### Table of static permittivity and lattice parameter a, crystals with the half-Heusler structure

For 7 crystals with the half-Heusler structure, the static permittivity and lattice parameter a were calculated in Quantum ESPRESSO with PBEsol. The results are tabulated here.

```
crystal	static relative permittivity	a (Å)
CsKSe	7	7.9917
NaSrSb	10	7.5613
BaHF	9	6.1892
TiPtGe	24	5.9182
NbRuAs	36	5.9030
ZrNF	36	5.1502
ZnHF	37	4.8791
```

In most cases, the static permittivity is lower where the lattice parameter a is larger. NaSrSb runs against this: its lattice parameter a is larger than that of BaHF (7.5613 Å against 6.1892 Å), yet its static permittivity is higher (10 against 9). Range of the lattice parameter a: from 4.8791 Å for ZnHF to 7.9917 Å for CsKSe. Mean lattice parameter a: 5.4062 Å for the 3 crystals that contain fluorine, 6.8435 Å for the rest.